For 19 point defects in crystals that contain copper, the distance to the site's neighbours and change in volume per atom were calculated with PET-OMat-S in UPET, and the table gathers the results.

```
crystal,crystal structure,defect,mean distance to neighbours (Å),change in volume (%)
Cu4AgRh3,P3m1,25% Mn,2.601,-1.321
Al3CuAg,P3m1,"Li-doped, cell of 30 atoms",2.687,-0.948
CuHgSBr,Pmma,25% Se,2.473,-0.685
AlCu,WC type,"Co-doped, cell of 36 atoms",2.655,-0.571
BaCu3O4,Cmmm,"Li-doped, cell of 32 atoms",2.001,-0.517
Cu2AgSn,Pmn2_1,"In-doped, cell of 32 atoms",2.858,-0.412
Li2CuW2O8,P-1,12.5% N,1.940,-0.281
BeCu3O4,P3m1,6.25% N,1.803,0.022
Hf2Cu,I4/mmm,"Sc-doped, cell of 27 atoms",3.037,0.114
ZnCu,R-3m,"Al-doped, cell of 32 atoms",2.645,0.191
SrCuO2,P4/mmm,25% Al,1.852,0.586
CuInS2,I-42d,"Ru-doped, cell of 40 atoms",2.317,0.690
SrCu2Sb2,Cmme,"Mn-doped, cell of 30 atoms",2.703,0.735
MnNi4Cu3,I4/mmm,8.33% Pd,2.571,1.208
Cu2GeSe2S,Imm2,"Sb-doped, cell of 30 atoms",2.670,1.229
Ba2CuH6,Cmce,8.33% O,1.918,1.958
Cu3Sn,P6_3/mmc,16.7% Pt,2.767,2.878
CuS2,Pa-3,6.25% Te,2.377,3.087
Ca2Cu6P5,I4/mmm,10% Te,2.771,7.560
```

In this table, distance to the site's neighbours and change in volume per atom show no clear relation. Averaged over the 3 crystals that contain silver, the change in volume per atom comes to -0.894 %. For the others it is 1.138 %.